### Crystals of two elements: minimum direct gap, density and volume per atom

Using PBEsol in GPAW, minimum direct gap, density and volume per atom were calculated for 9 crystals of two elements, and the table gives the results.

\begin{tabular}{lrrrr}
\hline
crystal & structure & minimum direct gap (eV) & density (g/cm³) & volume per atom (Å³) \\
\hline
SnS2 & P6\_222 & 0.93 & 2.865 & 35.316 \\
SiC & wurtzite & 3.84 & 3.202 & 10.395 \\
HgP2 & P4\_32\_12 & 1.19 & 6.383 & 22.767 \\
Al2S3 & Cc & 2.85 & 2.342 & 21.287 \\
BaS & NiAs type & 2.19 & 4.372 & 32.169 \\
GeO2 & I4\_1/amd & 2.79 & 5.474 & 10.580 \\
Na2Te & P6\_3/mmc & 0.98 & 3.535 & 27.175 \\
NaP3 & R-3m & 0.74 & 1.583 & 30.396 \\
ZrO2 & fluorite & 3.77 & 6.342 & 10.755 \\
\hline
\end{tabular}

- Of the crystals in the table, SnS2 has the largest volume per atom, 35.316 Å³, and SiC the smallest volume per atom, 10.395 Å³.
- The minimum direct gap and the volume per atom tend to move in opposite directions: a crystal whose minimum direct gap is larger usually has a smaller volume per atom.
- BaS runs against this: its minimum direct gap is larger than that of Na2Te (2.19 eV against 0.98 eV), yet its volume per atom, 32.169 Å³, is larger than the 27.175 Å³ of Na2Te.
- On average, the volume per atom is 29.591 Å³ for the 3 crystals that contain sulfur and 18.678 Å³ for the others.